The elastic constant C12 and elastic constant C44 of 11 crystals of space group P4/mmm follow, all computed in UPET with PET-OMat-S.

| crystal | C12 (GPa) | C44 (GPa) |
|---|---|---|
| FeNi6Pd | 155.3 | 117.50 |
| Mn4Fe5Pt | 156.1 | 114.17 |
| BaFe2PbO6 | 92.4 | 86.12 |
| Co6WMo | 191.5 | 159.59 |
| AlInPt5 | 152.1 | 59.72 |
| Ti2NiRu | 127.1 | 62.59 |
| CaSn2Pb | 29.2 | 19.82 |
| Sr2MnFeO6 | 68.8 | 89.84 |
| KGdRu2S6 | 67.1 | 19.68 |
| Sr3HfMn2O9 | 67.6 | 85.17 |
| Hf2AlCu | 97.1 | 69.35 |

Sorting by elastic constant C12 roughly sorts by elastic constant C44 too: the higher the elastic constant C12, the higher the elastic constant C44, on the whole. Compare AlInPt5 with Sr2MnFeO6: the elastic constant C12 of AlInPt5 is higher at 152.1 GPa (against 68.8 GPa), but its elastic constant C44 of 59.72 GPa is lower than the 89.84 GPa of Sr2MnFeO6.